## Calculated density and mean nearest-neighbour distance of crystals that contain magnesium

This table contains calculated density and mean nearest-neighbour distance for 11 crystals that contain magnesium. Method: PBE. Code: Quantum ESPRESSO. The mean atomic mass is fixed by the formula and does not depend on the calculations.

| crystal | density (g/cm³) | mean atomic mass (u) | mean nearest-neighbour distance (Å) |
|---|---|---|---|
| SrMg2 (Cmcm) | 2.35 | 45.41 | 3.27 |
| MgCd2AsP (P3m1) | 5.37 | 71.00 | 2.73 |
| MgCd3S4 (Pm-3m) | 5.03 | 61.22 | 2.72 |
| MgInNi2 (I4/mmm) | 7.21 | 64.13 | 2.68 |
| MgTl2N2 (R-3m) | 9.43 | 92.22 | 2.35 |
| MgCuN (half-Heusler) | 4.95 | 33.95 | 2.23 |
| MgNiO2 (Fd-3m) | 5.03 | 28.75 | 2.11 |
| MgMnO3 (cubic perovskite) | 4.15 | 25.45 | 2.01 |
| MgO2 (I4_1/amd) | 2.44 | 18.77 | 2.00 |
| MgCo2O4 (spinel) | 5.03 | 29.45 | 1.94 |
| MgSeO4 (Cmcm) | 3.63 | 27.88 | 1.73 |

Of the crystals listed, SrMg2 has the largest mean nearest-neighbour distance (3.27 Å) and MgSeO4 the smallest (1.73 Å). The table shows a broad positive relation between mean nearest-neighbour distance and mean atomic mass: a larger mean nearest-neighbour distance usually accompanies a higher mean atomic mass. A deviation: SrMg2 has mean nearest-neighbour distance 3.27 Å and mean atomic mass 45.41 u, while MgTl2N2 has mean nearest-neighbour distance 2.35 Å and mean atomic mass 92.22 u. Although the mean nearest-neighbour distance of SrMg2 is larger, its mean atomic mass is lower.